### Computed density of states near the Fermi level and net spin moment per atom in crystals of space group R-3m

Below are 6 crystals of space group R-3m. Their density of states near the Fermi level and net spin moment per atom come from rev-vdW-DF2 calculations run in VASP. All structures used here come from an earlier relaxation with PBEsol.

| crystal | DOS within 0.2 eV of the Fermi level (states/eV per atom) | net moment per atom (μB) |
|---|---|---|
| CoGe | 0.8 | 0.10 |
| NbCr4C5 | 0.8 | 0.46 |
| TiCr4C5 | 0.8 | 0.42 |
| CoCu | 1.0 | 0.76 |
| AlCo | 0.9 | 0.28 |
| NiAg | 1.0 | 0.13 |

The net spin moment per atom ranges from 0.10 μB for CoGe up to 0.76 μB for CoCu. There is no clear connection here between the net spin moment per atom and the density of states near the Fermi level.